The table below lists the density, reflectance at 589 nm and refractive index at 193 nm of 14 crystals of space group I4/mmm, calculated with r2SCAN in VASP 6.6.1.

| crystal | density (g/cm³) | reflectance at 589 nm (%) | refractive index at 193 nm |
|---|---|---|---|
| Ca2GeO4 | 4.4 | 10 | 2.51 |
| Ba2SnO4 | 6.6 | 12 | 2.52 |
| CaTa2Bi2O9 | 8.6 | 18 | 2.25 |
| Ta2PbBi2O9 | 9.9 | 19 | 2.38 |
| Ti3Bi4O12 | 8.1 | 22 | 2.59 |
| Ba2PdPbO4 | 7.7 | 38 | 1.77 |
| PdPb3O4 | 10.2 | 41 | 1.63 |
| MgSn2SeS2 | 4.7 | 44 | 1.69 |
| MgGe2SeS2 | 4.3 | 50 | 1.62 |
| Lu5YAl2N2 | 8.7 | 54 | 1.27 |
| Pb3Te2Se | 8.0 | 61 | 1.30 |
| Sn3Te2Se | 6.2 | 69 | 1.34 |
| Ge3Te2Se | 6.1 | 75 | 1.35 |
| In | 7.2 | 89 | 0.12 |

On the whole, the higher the refractive index at 193 nm, the lower the reflectance at 589 nm. The rule does not hold for every pair. Although Ge3Te2Se has the higher refractive index at 193 nm (1.35, compared with 1.27 for Lu5YAl2N2), its reflectance at 589 nm of 75 % is higher than the 54 % of Lu5YAl2N2. For the other crystals the mean reflectance at 589 nm is 63 %, whereas the 7 crystals that contain oxygen average 23 %. The reflectance at 589 nm falls without a break along Ge3Te2Se 75 %, Sn3Te2Se 69 %, Pb3Te2Se 61 %, where one element is replaced by the one below it in the periodic table.